Calculations with SevenNet-0 in SevenNet 0.13.0 yielded the elastic constant C11, minimum optical phonon frequency and lattice parameter a of 10 crystals of space group Fm-3m that contain oxygen, which are listed below.

| crystal | C11 (GPa) | min. optical phonon at Γ (cm⁻¹) | a (Å) |
|---|---|---|---|
| Na2NbVO6 | 326.4 | -223 | 7.7815 |
| SrHf2PbO6 | 324.1 | -158 | 8.2965 |
| NbVAg2O6 | 287.8 | -225 | 7.8449 |
| TaAlPb2O6 | 258.4 | -38 | 7.9187 |
| ScPb2SbO6 | 257.2 | -131 | 8.1856 |
| Ca2MgSO6 | 248.6 | -176 | 7.4693 |
| Ca6SnO8 | 171.0 | 120 | 9.6104 |
| In6IrSn2O8 | 163.2 | 56 | 10.4284 |
| K2NbVO6 | 119.3 | -310 | 7.9092 |
| Ba6SnPbO2 | 61.2 | 15 | 11.0777 |

In general, a higher minimum optical phonon frequency is accompanied by a larger lattice parameter a. An exception is Ca2MgSO6: its minimum optical phonon frequency (-176 cm⁻¹) is higher than that of K2NbVO6 (-310 cm⁻¹), yet its lattice parameter a (7.4693 Å) is smaller than that of K2NbVO6 (7.9092 Å). The highest minimum optical phonon frequency in the table is that of Ca6SnO8, at 120 cm⁻¹, whereas K2NbVO6, at -310 cm⁻¹, has the lowest. As is customary, an imaginary phonon frequency is given in the table as a negative value, which signals that the structure is not stable in its present form.